**Results for point defects in crystals that contain carbon: distance to the site's neighbours and substitution energy**

We calculated distance to the site's neighbours and substitution energy for 9 point defects in crystals that contain carbon with MACE-MPA-0 in MACE 0.3.16, and the results are collected in the table below.

```
crystal  crystal structure                      defect  mean distance to neighbours (Å)  substitution energy (eV)
La2C3                I-43d   N-doped, cell of 40 atoms                           1.3346                    -1.258
SiC                 P6_3mc   B-doped, cell of 48 atoms                           1.9194                     1.697
Ni3C                  R-3c  Pt-doped, cell of 32 atoms                           1.9943                     0.461
TaNb3C3                R3m  Zr-doped, cell of 28 atoms                           2.2508                    -0.263
Hf5C2N3               C2/m   B-doped, cell of 30 atoms                           2.3125                     2.775
Ti2CN               P4/mmm  Se-doped, cell of 32 atoms                           2.3659                     2.734
NbC              rock salt   O-doped, cell of 32 atoms                           2.3790                    -2.488
Zr2CN               P4/mmm   S-doped, cell of 32 atoms                           2.4837                     1.265
LaC2                I4/mmm  Ce-doped, cell of 24 atoms                           2.7733                     0.236
```

There is no obvious pattern connecting distance to the site's neighbours with substitution energy in the table. B-doped Hf5C2N3 comes out on top for substitution energy with 2.775 eV, while O-doped NbC sits at the bottom with -2.488 eV.

All defects here are neutral. Energies refer to atoms exchanged with the pure elements.